r2SCAN calculations with Quantum ESPRESSO were performed for 6 crystals of space group C2/m that contain nitrogen, and the resulting band gaps are given in the table. All calculations were carried out on structures previously relaxed with PBE. Unlike the other quantities, the mean atomic mass is fixed by the chemical formula and requires no calculation.

| crystal | mean atomic mass (u) | band gap (eV) |
|---|---|---|
| Nb4C3N2 | 48.4 | 0.00 |
| HfTaNb2N4 | 75.2 | 0.00 |
| YSc5N6 | 33.1 | 0.41 |
| YScN2 | 40.5 | 0.51 |
| Sc5AlN6 | 28.0 | 0.61 |
| ScAlN2 | 25.0 | 1.24 |

A broad inverse correlation between band gap and mean atomic mass is observed, with a larger band gap mostly going together with a lower mean atomic mass. An exception is provided by YScN2 and YSc5N6: YScN2 has the larger band gap (0.51 eV against 0.41 eV), yet its mean atomic mass is higher (40.5 u against 33.1 u).